### Crystals of space group Cmmm that contain cobalt with their calculated mean nearest-neighbour distance, lattice parameter b and lattice parameter c

Below are 8 crystals of space group Cmmm that contain cobalt with their mean nearest-neighbour distance, lattice parameter b and lattice parameter c. The values come from HSE06 calculations run in the unnamed plane-wave code. The mean atomic mass is taken from the formula of each crystal. It is not a result of the calculations.

```
crystal      mean nearest-neighbour distance (Å)  mean atomic mass (u)   b (Å)   c (Å)
Ba3Co                                       3.00                 117.7  14.146  4.3866
Ti6Co2NiW3                                  2.62                  84.6  13.015  6.1554
Al6CoRh2Ru3                                 2.53                  60.8  12.549  5.8728
Al6Co2RhRu3                                 2.51                  57.2  12.464  5.8171
Zn2CdCo6Si3                                 2.37                  56.8  11.467  6.2261
ZrTaCo4Si4                                  2.32                  62.0   9.555  5.1554
Co2IrSn3                                    2.61                 111.0   9.385  4.2182
CoIr2Sn3                                    2.66                 133.3   9.302  4.2868
```

Crystals with a higher mean atomic mass tend to have a smaller lattice parameter c. Compare Ti6Co2NiW3 with Al6Co2RhRu3. With 84.6 u against 57.2 u, Ti6Co2NiW3 has the higher mean atomic mass. Its lattice parameter c, however, is larger, at 6.1554 Å against 5.8171 Å.